Table of ionisation energy, electron affinity and band gap for films with (100) faces

Each of the 9 films with (100) faces in this table has its ionisation energy, electron affinity and band gap given, calculated with TPSS in VASP. The geometries come from an earlier relaxation with PBEsol, not from the method used for the values.

| crystal | crystal structure | film | ionisation energy (eV) | electron affinity (eV) | band gap (eV) |
|---|---|---|---|---|---|
| SnSiO4(100) | Pmn2_1 | 5.9 Å | 7.55 | 5.962 | 1.59 |
| Al3Ga2As3P2(100) | Imm2 | 5.9 Å | 5.27 | 5.042 | 0.23 |
| Ga2InN3(100) | Cmc2_1 | 9.9 Å | 6.01 | 4.724 | 1.29 |
| In2Te5(100) | I4/m | 12.0 Å | 5.42 | 4.323 | 1.10 |
| Ag2Se(100) | P2_12_12_1 | 4.5 Å | 5.45 | 4.060 | 1.39 |
| Ga3In2As4P(100) | I-4m2 | 4.1 Å | 5.06 | 3.740 | 1.32 |
| HgCdTe2(100) | Pmn2_1 | 6.9 Å | 5.28 | 3.683 | 1.60 |
| HfTiO4(100) | Pmn2_1 | 7.8 Å | 7.39 | 3.341 | 4.05 |
| ZnCl2(100) | Pna2_1 | 6.4 Å | 7.49 | 2.730 | 4.76 |

Crystals with a larger band gap mostly have a smaller electron affinity. SnSiO4(100) and In2Te5(100) go against this. SnSiO4(100) has the larger band gap, 1.59 eV to 1.10 eV, while its electron affinity of 5.962 eV is larger than the 4.323 eV of In2Te5(100).